Data set: maximum gap near the Fermi level and maximum atomic spin moment of point defects in crystals that contain oxygen

Here we report the maximum gap near the Fermi level and maximum atomic spin moment for 12 point defects in crystals that contain oxygen, all calculated with PBE using Quantum ESPRESSO.

| crystal | crystal structure | defect | max. gap near the Fermi level (eV) | max. spin moment of an atom (μB) |
|---|---|---|---|---|
| Li2VAlO4 | P2/m | Li-on-Al antisite, cell of 32 atoms | 1.41 | 1.090 |
| SiGe3N4O2 | P1 | S-doped, cell of 30 atoms | 2.00 | 0.116 |
| Al2GaInO6 | R3 | 16.7% N | 1.33 | 0.580 |
| Li16Nb2N8O | R-3 | F interstitial, cell of 28 atoms | 3.33 | 0.116 |
| ZnGeO3 | R-3 | 12.5% Ga | 2.11 | 0.076 |
| AlCuO2 | P6_3/mmc | Hg-doped, cell of 32 atoms | 1.24 | 0.137 |
| Sc2AlBiO6 | R3 | Bi vacancy, cell of 39 atoms | 2.77 | 0.152 |
| Li2GeTeO6 | R3 | Te vacancy, cell of 39 atoms | 1.13 | 0.636 |
| HfSnO4 | I4_1/amd | V-doped, cell of 24 atoms | 1.11 | 0.786 |
| MnO | R-3m | Mn vacancy, cell of 27 atoms | 0.71 | 3.987 |
| CsLiTeO4 | I-4 | V-doped, cell of 28 atoms | 2.51 | 0.216 |
| In2O3 | Ia-3 | In vacancy (site 1 of 2), cell of 39 atoms | 0.90 | 0.407 |

The maximum atomic spin moment ranges from 0.076 μB for ZnGeO3 with 12.5% Ga to 3.987 μB for the Mn vacancy in MnO. As a rule, though not without exceptions, the maximum atomic spin moment is smaller where the maximum gap near the Fermi level is larger. The tendency does not hold for the Li-on-Al antisite in Li2VAlO4 and the In vacancy in In2O3. Although the Li-on-Al antisite in Li2VAlO4 has a larger maximum gap near the Fermi level (1.41 eV, against 0.90 eV for the In vacancy in In2O3), its maximum atomic spin moment of 1.090 μB is larger than the 0.407 μB of the In vacancy in In2O3.